### Band gap, effective hole mass and mean nearest-neighbour distance across crystals that contain phosphorus

The rows hold 8 crystals that contain phosphorus. Their band gap, effective hole mass and mean nearest-neighbour distance are calculated values, obtained with vdW-DF-C09 in SIESTA 5.4.2. The mean atomic masses need no calculation. The formulas fix them.

| crystal | mean atomic mass (u) | band gap (eV) | hole mass (mₑ) | mean nearest-neighbour distance (Å) |
|---|---|---|---|---|
| RbAlPBr (Cc) | 55.83 | 2.1 | 1.72 | 2.65 |
| YAl3P4 (Cm) | 36.72 | 1.5 | 1.10 | 2.42 |
| YAl3PN3 (Cm) | 30.36 | 1.2 | 0.40 | 1.99 |
| Al6SbAsP4 (C222) | 40.21 | 1.1 | 0.31 | 2.43 |
| Al2CuPSe2 (I-4m2) | 51.07 | 1.0 | 0.45 | 2.40 |
| SrZn2P2 (P-3m1) | 56.07 | 0.9 | 0.21 | 2.57 |
| YAl3P2N2 (Cm) | 32.48 | 0.7 | 0.51 | 2.08 |
| GaIn4P5 (I-4) | 68.39 | 0.7 | 0.13 | 2.48 |

Where the mean atomic mass is higher, the mean nearest-neighbour distance is mostly larger too. Compare GaIn4P5 with RbAlPBr. The mean atomic mass is 68.39 u for GaIn4P5 and 55.83 u for RbAlPBr. The mean nearest-neighbour distance is 2.48 Å and 2.65 Å. So GaIn4P5 has the higher mean atomic mass and yet the smaller mean nearest-neighbour distance. RbAlPBr has the largest mean nearest-neighbour distance in the table, 2.65 Å. YAl3PN3 has the smallest mean nearest-neighbour distance, 1.99 Å.